# Crystals of space group P6_3/mmc: electron–phonon coupling constant, density of states near the Fermi level, basal-plane phonon-limited resistivity at 300 K and maximum zone-centre phonon frequency without LO shift

Calculations with r2SCAN, performed in the unnamed plane-wave code, yield the electron–phonon coupling constant, density of states near the Fermi level, basal-plane phonon-limited resistivity at 300 K and maximum zone-centre phonon frequency without LO shift of the 9 crystals of space group P6_3/mmc listed below.

| crystal | electron–phonon coupling λ | DOS within 0.2 eV of the Fermi level (states/eV per atom) | basal-plane phonon-limited resistivity at 300 K (μΩ cm) | max. phonon at Γ, no LO shift (cm⁻¹) |
|---|---|---|---|---|
| Ti2Ga | 0.7 | 1.07 | 97.06 | 304.9 |
| Sc2In | 0.4 | 1.29 | 96.66 | 232.9 |
| Ni3Sb | 0.3 | 0.74 | 25.52 | 260.3 |
| Nb2InC | 0.4 | 0.43 | 20.22 | 624.9 |
| Nb2AlC | 0.3 | 0.37 | 11.81 | 634.1 |
| Ti2SnC | 0.3 | 0.44 | 11.29 | 608.9 |
| Ti2InC | 0.1 | 0.29 | 8.77 | 631.7 |
| Rh | 0.5 | 1.44 | 8.25 | 244.5 |
| Cu | 0.1 | 0.30 | 2.02 | 259.4 |

A higher density of states near the Fermi level goes, as a rule, with a lower maximum zone-centre phonon frequency without LO shift. The tendency does not hold for Ti2SnC and Cu. With a density of states near the Fermi level of 0.44 states/eV per atom, Ti2SnC exceeds Cu (0.30 states/eV per atom), but the maximum zone-centre phonon frequency without LO shift of Ti2SnC, 608.9 cm⁻¹, is higher than that of Cu, 259.4 cm⁻¹. Of all crystals listed, Nb2AlC has the highest maximum zone-centre phonon frequency without LO shift (634.1 cm⁻¹) and Sc2In the lowest (232.9 cm⁻¹). Of the crystals listed, 4 contain carbon. Their mean maximum zone-centre phonon frequency without LO shift is 624.9 cm⁻¹, while that of the others is 260.4 cm⁻¹.